Volume per atom and density of states near the Fermi level for a set of crystals of space group R-3m that contain iridium

Quantum ESPRESSO was used to compute the volume per atom and density of states near the Fermi level of 13 crystals of space group R-3m that contain iridium with PBEsol. The table collects the results. One column needs no calculation. The mean atomic mass comes straight from the formula.

```
crystal	mean atomic mass (u)	volume per atom (Å³)	DOS within 0.2 eV of the Fermi level (states/eV per atom)
IrRuSi4	67.6	14.927	0.404
Al3Ir	68.3	15.069	0.397
Al4NiIrRu2	70.1	12.828	0.178
RbIrS2	85.5	24.453	0.344
Ti4FeCuIr2	86.9	13.972	0.769
Sc4Ga2PtIr	88.3	17.445	0.489
V2Ir3Ru3	122.7	13.440	0.774
IrRu3	123.9	13.524	0.966
NiIr	125.5	12.430	1.511
GaIr	131.0	14.145	0.595
Ir4SiGe	144.9	15.091	0.865
CdIr4	176.3	14.813	0.894
PtIr	193.7	14.500	1.302
```

At the top for density of states near the Fermi level stands NiIr, with 1.511 states/eV per atom. At the bottom stands Al4NiIrRu2, with 0.178 states/eV per atom. Sort the crystals by density of states near the Fermi level, and the mean atomic mass mostly climbs along with it.

Not every crystal fits. NiIr has a higher density of states near the Fermi level than CdIr4, 1.511 states/eV per atom against 0.894 states/eV per atom. Yet its mean atomic mass is lower, 125.5 u against 176.3 u. The same happens with IrRuSi4 and Al4NiIrRu2. Of the two, IrRuSi4 has the higher density of states near the Fermi level (0.404 states/eV per atom against 0.178 states/eV per atom). Its mean atomic mass, though, is lower: 67.6 u against 70.1 u.